Listed are 16 crystals that contain nitrogen together with their formation energy and mean nearest-neighbour distance. The numbers come from calculations with SevenNet-0, run in SevenNet 0.13.0. Unlike the other columns, the mean atomic mass comes from the formula alone and needs no calculation.

```
crystal       structure  formation energy (eV/atom)  mean atomic mass (u)  mean nearest-neighbour distance (Å)
Zr2NO              R-3m                     -1.9772                    53                                2.286
TaNO             P2_1/c                     -1.9692                    70                                2.033
Zr4CN3            Pm-3m                     -1.5321                    52                                2.322
Zr2HfCN2           I4mm                     -1.5021                    67                                2.292
Sc2Al3GaN6         P4mm                     -1.2139                    27                                2.031
Sc4Al2GaInN8       Cmmm                     -1.2117                    33                                2.126
Zr2MoN3           P-3m1                     -1.1590                    53                                2.244
Si3N4              P31c                     -1.1500                    20                                1.739
SiGeN2O            P2_1                     -1.1391                    29                                1.706
Zr4CrC2N3        I4/mmm                     -1.0864                    48                                2.212
Zr3N             P6_322                     -0.9910                    72                                2.278
ZrMoN2            P-3m1                     -0.8904                    54                                2.218
ZrSi3Ge2N8           C2                     -0.6835                    31                                1.780
MoN              P6_3mc                     -0.4796                    55                                2.156
MgGe2SnN4            Cm                     -0.1115                    43                                1.938
Ge3N4             I-43d                     -0.0636                    39                                1.866
```

The mean nearest-neighbour distance spans a range from 1.706 Å for SiGeN2O up to 2.322 Å for Zr4CN3, which mark the smallest and largest values in the set. Crystals with a higher mean atomic mass tend to have a larger mean nearest-neighbour distance as well, though the trend has exceptions. Compare TaNO with Zr4CN3. The mean atomic mass is 70 u for TaNO and 52 u for Zr4CN3, so TaNO has the higher mean atomic mass. Even so, its mean nearest-neighbour distance is smaller: 2.033 Å against 2.322 Å.